Calculated here with r2SCAN in GPAW 26.7.0: change in volume per atom and density of states near the Fermi level of 18 point defects in crystals that contain nitrogen, one row per crystal.

| crystal | crystal structure | defect | change in volume (%) | DOS within 0.4 eV of the Fermi level (states/eV per atom) |
|---|---|---|---|---|
| KN3 | I4/mcm | 16.7% O | 1.91 | 1.23 |
| HfTi4VN6 | P3m1 | 16.7% O | 1.22 | 0.47 |
| TiMo3CN3 | P3m1 | 16.7% B | 2.61 | 0.46 |
| TaNbCN | P3m1 | 25% O | 0.16 | 0.43 |
| Hf6CN3 | Pm | 16.7% Zr | 0.75 | 0.39 |
| CaN2 | I4/mmm | 25% C | 5.15 | 0.35 |
| ZrTiN2 | P3m1 | 16.7% C | 1.24 | 0.34 |
| TiTaNb4N6 | P3m1 | 16.7% C | 1.24 | 0.34 |
| WN | WC type | 25% La | 18.87 | 0.32 |
| TaWN2 | Pmm2 | 25% Sb | 5.12 | 0.31 |
| ZrTi2CN2 | P3m1 | 25% B | 3.23 | 0.30 |
| TaNb5N6 | R32 | 20% Bi | 7.14 | 0.30 |
| ZrN | rock salt | 25% C | 2.06 | 0.28 |
| HfTiN2 | P-3m1 | 25% C | 2.45 | 0.28 |
| Hf2Ti2AlN3 | P6_3/mmc | 25% Zr | 0.40 | 0.27 |
| TaMoN2 | P6_3/mmc | 25% O | 1.86 | 0.26 |
| NbWCN | Pmm2 | 25% Bi | 6.29 | 0.23 |
| Nb3W2C2N3 | P3m1 | 25% B | 0.90 | 0.22 |

The largest change in volume per atom in the table belongs to WN with 25% La (18.87 %), the smallest change in volume per atom to TaNbCN with 25% O (0.16 %). For this set, density of states near the Fermi level shows no obvious dependence on change in volume per atom. Those that contain tungsten, 4 in number, average a change in volume per atom of 7.79 %. For the other crystals the mean is 2.24 %.